For 12 crystals of space group R-3, electronic permittivity, formation energy, elastic constant C44 and static permittivity were calculated with PBE using VASP 6.6.1. The results are tabulated below.

| crystal | electronic relative permittivity | formation energy (eV/atom) | C44 (GPa) | static relative permittivity |
|---|---|---|---|---|
| Cs2SnH6O6 | 2.7 | -1.3206 | 6.30 | 7 |
| KSbO3 | 3.2 | -1.6400 | 21.09 | 8 |
| Al2O3 | 3.2 | -2.9552 | 88.83 | 10 |
| KBiO3 | 4.2 | -1.1949 | 16.34 | 10 |
| MgSiO3 | 3.2 | -2.7189 | 93.93 | 10 |
| MgSnO3 | 3.9 | -2.0903 | 65.83 | 11 |
| MgGeO3 | 3.6 | -2.1346 | 79.17 | 11 |
| ZnSnO3 | 4.9 | -1.5054 | 18.73 | 16 |
| Li6MoO6 | 4.1 | -2.0392 | 67.27 | 17 |
| Sc2SnPbO6 | 4.9 | -2.3734 | 45.19 | 21 |
| Y2ScAlO6 | 4.4 | -3.3868 | 59.81 | 26 |
| Li2TaPO6 | 4.7 | -2.3189 | 151.03 | 50 |

Where the elastic constant C44 is higher, the formation energy is mostly lower. The trend does not hold for Li2TaPO6 and Y2ScAlO6. With 151.03 GPa against 59.81 GPa, the elastic constant C44 of Li2TaPO6 is higher, while its formation energy, -2.3189 eV/atom against -3.3868 eV/atom, is higher. A further deviation concerns Li6MoO6 and Sc2SnPbO6. Although Li6MoO6 has the higher elastic constant C44 (67.27 GPa, compared with 45.19 GPa for Sc2SnPbO6), its formation energy is higher, at -2.0392 eV/atom compared with -2.3734 eV/atom for Sc2SnPbO6.